Crystals of space group I4/mmm: density and mean nearest-neighbour distance

The table lists the density and mean nearest-neighbour distance of 14 crystals of space group I4/mmm, calculated with SevenNet-0 in SevenNet. The mean atomic mass is included for reference. It is derived from the formula rather than from the calculations.

\begin{tabular}{lrrr}
\hline
crystal & mean atomic mass (u) & density (g/cm³) & mean nearest-neighbour distance (Å) \\
\hline
ZnCd2Se3 & 88 & 6.5 & 2.75 \\
Hf2Ru3N5 & 73 & 11.3 & 2.08 \\
Pb4As & 181 & 10.0 & 3.23 \\
AgTe2Se & 111 & 6.8 & 2.88 \\
CaLi2Ta2O7 & 44 & 6.0 & 2.04 \\
K2MgH4 & 15 & 1.6 & 2.24 \\
TiAl3 & 32 & 3.4 & 2.71 \\
Co2IrSi6 & 53 & 6.4 & 2.35 \\
TiAl8Co4 & 38 & 4.7 & 2.49 \\
LaNi2P2 & 64 & 6.8 & 2.47 \\
Bi2TeO2 & 116 & 9.2 & 2.58 \\
Ba3Zr2Te7 & 124 & 5.5 & 3.03 \\
Zr2Ag & 97 & 7.4 & 3.05 \\
Fe2NiPt & 91 & 12.1 & 2.58 \\
\hline
\end{tabular}

Mean nearest-neighbour distance and mean atomic mass are positively correlated in this set: crystals whose mean nearest-neighbour distance is larger mostly have a higher mean atomic mass. Compared with Hf2Ru3N5, TiAl3 combines a larger mean nearest-neighbour distance (2.71 Å versus 2.08 Å) with a lower mean atomic mass (32 u versus 73 u), contrary to the tendency stated above. With 3.23 Å, Pb4As has the largest mean nearest-neighbour distance of all entries, whereas the mean nearest-neighbour distance of CaLi2Ta2O7, 2.04 Å, is the smallest.